The Young's modulus, mean nearest-neighbour distance and Poisson's ratio of 9 crystals that contain palladium follow, all computed in UPET with PET-OMat-S.

```
crystal       structure  Young's modulus (GPa)  mean nearest-neighbour distance (Å)  Poisson's ratio
CoNi2Pd            Pmm2                 183.95                                2.513           0.3279
Pd3Pt3Si2Ge       P-62m                 130.93                                2.463           0.3787
MnPd3        Cu3Au type                 130.82                                2.772           0.3431
Ti4PdSi           P-6m2                 116.09                                2.563           0.3481
CuPdO2             R-3m                 109.04                                1.966           0.3801
Al4NiPdO8         F-43m                  90.30                                1.956           0.4163
CuAgPdSn           P2_1                  78.37                                2.747           0.3763
Pd4PtRuBi6          R-3                  67.32                                2.809           0.3759
K2PdAs2            Cmcm                  27.10                                2.847           0.2541
```

The mean nearest-neighbour distance is largest for K2PdAs2, at 2.847 Å, and smallest for Al4NiPdO8, at 1.956 Å. As a rule, where the mean nearest-neighbour distance is larger, the Poisson's ratio is lower. Not every pair follows the rule. The mean nearest-neighbour distance of Pd4PtRuBi6 is larger than that of CoNi2Pd, 2.809 Å against 2.513 Å, yet its Poisson's ratio, 0.3759, is higher than that of CoNi2Pd, 0.3279.